Calculated Young's modulus, maximum zone-centre phonon frequency without LO shift, volume per atom and Debye temperature for crystals that contain tin

This table covers 18 crystals that contain tin. For each crystal it gives Young's modulus, maximum zone-centre phonon frequency without LO shift, volume per atom and Debye temperature. The values come from PET-MAD-S 1.6 calculations run in UPET.

| crystal | Young's modulus (GPa) | max. phonon at Γ, no LO shift (cm⁻¹) | volume per atom (Å³) | elastic Debye temperature (K) |
|---|---|---|---|---|
| CsSnI2Cl (Pmmm) | 19.92 | 114.13 | 42.3 | 128 |
| Cs4SnS4 (P-43m) | 22.35 | 318.36 | 38.4 | 152 |
| Sn2Bi2Te5 (Cm) | 35.44 | 125.17 | 35.4 | 144 |
| SiSn (P-3m1) | 66.82 | 409.32 | 27.0 | 265 |
| InAuSn2 (P4/mmm) | 26.63 | 128.10 | 23.6 | 116 |
| GeSn2C (P-4m2) | 95.74 | 519.88 | 21.8 | 292 |
| TiWSn4 (Fdd2) | 122.15 | 264.43 | 21.2 | 273 |
| Cu3AuSn4 (P-3m1) | 76.56 | 224.13 | 19.7 | 219 |
| CuAgSn (R-3m) | 60.29 | 194.58 | 19.3 | 203 |
| Sn2SN (P4/mmm) | 97.13 | 214.55 | 19.1 | 308 |
| CuAg2Sn (P3m1) | 47.93 | 191.81 | 18.0 | 176 |
| Pd2GeSn (Pmn2_1) | 90.97 | 213.85 | 17.8 | 242 |
| AgAuPd6Sn4 (P-3m1) | 65.57 | 170.57 | 17.4 | 187 |
| CuAg2Sn (P2_1/m) | 59.55 | 167.28 | 17.3 | 195 |
| Cu4AuSn (F-43m) | 98.87 | 311.43 | 14.2 | 250 |
| Ba3TiSn2O9 (P-3m1) | 263.02 | 746.09 | 13.7 | 547 |
| Si2Ge3SnN8 (Pm) | 209.34 | 1001.74 | 12.3 | 587 |
| Si3SnC4 (Pmm2) | 361.34 | 852.86 | 11.6 | 845 |

The Debye temperature is highest for Si3SnC4 (845 K) and lowest for InAuSn2 (116 K). Sorting by Debye temperature gives a rough picture of the Young's modulus. Crystals with a higher Debye temperature mostly also have a higher Young's modulus. SiSn and Pd2GeSn are an example of an exception. Although the Debye temperature of SiSn is higher, at 265 K against 242 K, its Young's modulus is lower, at 66.82 GPa against 90.97 GPa. Another exception is GeSn2C compared with Cu4AuSn. GeSn2C has the higher Debye temperature, at 292 K against 250 K. Its Young's modulus is nonetheless lower, at 95.74 GPa against 98.87 GPa. Consider the 3 crystals that contain silicon. Their Debye temperature averages 566 K. The remaining crystals average 229 K.